For 9 crystals of space group P2/m, the table reports the Fermi velocity, density and lattice parameter c, computed at the PBE level in GPAW 26.7.0.

| crystal | mean Fermi velocity (×10⁵ m/s) | density (g/cm³) | c (Å) |
|---|---|---|---|
| Ta2VMn | 3.689 | 12.692 | 5.2207 |
| AgW3 | 3.674 | 16.692 | 5.6006 |
| AlCoCu2 | 3.794 | 7.343 | 4.2259 |
| NiPtRu2 | 3.003 | 13.902 | 4.6507 |
| NbW3 | 7.506 | 16.231 | 5.3178 |
| AlCu2Pt | 6.461 | 10.651 | 4.6045 |
| TaWMo2 | 7.310 | 14.098 | 5.3111 |
| TaW3 | 7.437 | 18.393 | 5.3173 |
| Ag3Pt | 8.106 | 12.512 | 5.1250 |

The Fermi velocity ranges from 3.003 ×10⁵ m/s for NiPtRu2 to 8.106 ×10⁵ m/s for Ag3Pt. In this table, the lattice parameter c and the Fermi velocity show no clear relation. PBE usually gives volumes slightly larger than measured, and so densities slightly too low.